### Computed distance to the site's neighbours, substitution energy and change in volume per atom of point defects in crystals that contain sulfur

Here you find 11 point defects in crystals that contain sulfur. For each of them, the distance to the site's neighbours, substitution energy and change in volume per atom were calculated with PET-OMat-S in UPET 0.3.1, and the table shows the results.

| crystal | crystal structure | defect | mean distance to neighbours (Å) | substitution energy (eV) | change in volume (%) |
|---|---|---|---|---|---|
| MgZn4Se4S | R3m | B-doped, cell of 30 atoms | 2.05 | 3.423 | -2.189 |
| NaYS2 | R-3m | Mg-doped, cell of 28 atoms | 2.72 | 3.340 | -1.825 |
| RbLaS2 | R-3m | Y-doped, cell of 28 atoms | 2.81 | 0.203 | -1.595 |
| PaSO | half-Heusler | N-doped, cell of 24 atoms | 2.25 | -3.398 | -0.619 |
| Al2CuS2O2 | Imma | Cl-doped, cell of 28 atoms | 2.54 | -0.813 | 0.119 |
| Ge4TeSe2S | R3m | Cl-doped, cell of 32 atoms | 2.88 | -0.230 | 0.186 |
| CdAg2SiS4 | Pmn2_1 | Se-doped, cell of 32 atoms | 2.29 | 0.262 | 0.936 |
| MgZnAl4S8 | F-43m | Ge-doped, cell of 28 atoms | 2.53 | 2.619 | 1.183 |
| NiSbS | P2_13 | Cu-doped, cell of 24 atoms | 2.55 | 0.699 | 1.242 |
| MgCdS2 | R3m | Cl-doped, cell of 28 atoms | 2.75 | 0.155 | 1.504 |
| Cu2AgPS4 | Pmn2_1 | Sb-doped, cell of 32 atoms | 2.57 | 1.687 | 2.593 |

The substitution energy and the distance to the site's neighbours vary here without any evident relation to each other.